### Calculated band gaps of crystals that contain yttrium

For 7 crystals that contain yttrium, the table lists band gaps as calculated at the PBEsol level in SIESTA. The crystal structures were relaxed beforehand with PBE. The mean atomic mass needs no calculation. I derived it from the formula of each crystal.

| crystal | structure | mean atomic mass (u) | band gap (eV) |
|---|---|---|---|
| Y3Ga9Pt2 | Immm | 91.7 | 0.0 |
| YScSi2O7 | C2 | 27.5 | 4.5 |
| YIn2N3 | Immm | 60.1 | 0.2 |
| YIn3N4 | R-3m | 61.2 | 0.4 |
| YAlInN3 | P3m1 | 45.5 | 1.5 |
| Y2O3 | Pbcn | 45.2 | 4.2 |
| YAl2BN4 | Pm | 26.2 | 1.8 |

Where the band gap is larger, the mean atomic mass tends to be lower. YScSi2O7 and YAl2BN4 go against this: YScSi2O7 has the larger band gap of the two (4.5 eV against 1.8 eV), yet its mean atomic mass is higher (27.5 u against 26.2 u). The 3 crystals that contain indium have a mean band gap of 0.7 eV, against 2.6 eV for the others. The band gap ranges from 0.0 eV for Y3Ga9Pt2 to 4.5 eV for YScSi2O7. Band gaps calculated with PBEsol are usually smaller than measured ones.